We look at the density of states near the Fermi level and maximum atomic spin moment of 8 point defects in crystals that contain cobalt. The numbers are calculated, not measured. The method is LDA, and the program is the unnamed code.

```
crystal     crystal structure                                             defect  DOS within 0.4 eV of the Fermi level (states/eV per atom)  max. spin moment of an atom (μB)
Co2Ni2Pd                 I4mm                         Pt-doped, cell of 25 atoms                                                       1.20                             1.736
CoO                      R-3m                         Ga-doped, cell of 28 atoms                                                       0.80                             2.147
Co                        fcc                   H interstitial, cell of 28 atoms                                                       1.19                             1.643
CoSi                CsCl type                         Zn-doped, cell of 32 atoms                                                       0.80                             0.000
MnCoNi3Pt3              P-4m2                Pt-on-Co antisite, cell of 32 atoms                                                       1.35                             2.867
GdCo3B2                P6/mmm                          C-doped, cell of 36 atoms                                                       0.52                             6.875
Co3Pd                    Pmm2                                           8.33% Cu                                                       0.97                             1.735
Fe3CoB2                  Fmm2  8.33% Mn, +1.6% biaxial strain in the (010) plane                                                       0.92                             1.636
```

Of all crystals in the table, the Pt-on-Co antisite in MnCoNi3Pt3 has the highest density of states near the Fermi level, at 1.35 states/eV per atom. The lowest density of states near the Fermi level belongs to C-doped GdCo3B2, at 0.52 states/eV per atom. In this table, knowing the maximum atomic spin moment of a crystal tells us little about its density of states near the Fermi level.